## Table of densities of states near the Fermi level, crystals that contain strontium

For 8 crystals that contain strontium, the densities of states near the Fermi level were calculated with PBEsol in Elk. The values are given below. Geometries: relaxed earlier with r2SCAN. The mean atomic mass requires no calculation beyond the formula.

```
crystal	structure	mean atomic mass (u)	DOS within 0.2 eV of the Fermi level (states/eV per atom)
SrHg2As2	P-3m1	127.7	0.081
SrCuO2	P4/mmm	45.8	0.181
SrAg2Si2	I4/mmm	71.9	0.292
Sr2N	R-3m	63.1	0.323
SrIn2Si2	I4/mmm	74.7	0.431
SrGa2	P6/mmm	75.7	0.431
SrCu2As2	P-3m1	72.9	0.671
SrRh2	cubic Laves	97.8	1.185
```

The density of states near the Fermi level is of no clear help in judging the mean atomic mass for these crystals. The density of states near the Fermi level of SrRh2, 1.185 states/eV per atom, is the highest density of states near the Fermi level in the table. At the other end stands SrHg2As2 with 0.081 states/eV per atom.